Here we collect 7 crystals of space group P3m1 and list their net spin moment per atom and Fermi velocity. All values were calculated with PW91, using FLEUR MaX-R8.1. Keep in mind that the structures were not relaxed with the same method: the relaxation was done with PBEsol.

```
crystal,net moment per atom (μB),mean Fermi velocity (×10⁵ m/s)
TiVCN,0.14,2.137
CoNiCu,0.70,3.075
Co2RhRu,0.75,3.660
CoNiPt,0.92,3.348
CoNiPd,0.92,3.097
FeCoNi,1.54,2.449
Mn2TeS,2.39,1.595
```

If you look for a link between net spin moment per atom and Fermi velocity in these data, you will not find a clear one. If we sort the table by net spin moment per atom, Mn2TeS comes out on top with 2.39 μB and TiVCN at the bottom with 0.14 μB.